This table lists 9 crystals of three elements with their Young's modulus, transverse speed of sound and maximum zone-centre phonon frequency without LO shift. All values were calculated with SevenNet-l3i5 in SevenNet 0.13.0.

```
crystal          structure  Young's modulus (GPa)  transverse speed of sound (km/s)  max. phonon at Γ, no LO shift (cm⁻¹)
La4Se3N2              Pnnm                  70.52                              2.17                                484.21
NbPbO3    cubic perovskite                 165.02                              2.73                                470.93
Ti3Co8W                R3m                 199.96                              2.88                                369.11
ZrAl6W                C2/m                 101.81                              2.58                                327.57
Sn4Se7S                 C2                  14.22                              1.12                                309.39
LaAlAu            P6_3/mmc                  52.84                              1.55                                227.08
InAgO               P4/mmm                  33.07                              1.25                                218.08
AlInTe2               R-3m                  35.97                              1.56                                214.75
Eu2TeS              P4/mmm                  59.62                              1.97                                122.30
```

Across the table, a higher transverse speed of sound is mostly found in crystals whose Young's modulus is higher. For LaAlAu and AlInTe2 the tendency is reversed: Young's modulus 52.84 GPa against 35.97 GPa, transverse speed of sound 1.55 km/s against 1.56 km/s, so LaAlAu has the higher Young's modulus but the lower transverse speed of sound. The highest transverse speed of sound in the table belongs to Ti3Co8W, at 2.88 km/s, and the lowest to Sn4Se7S, at 1.12 km/s.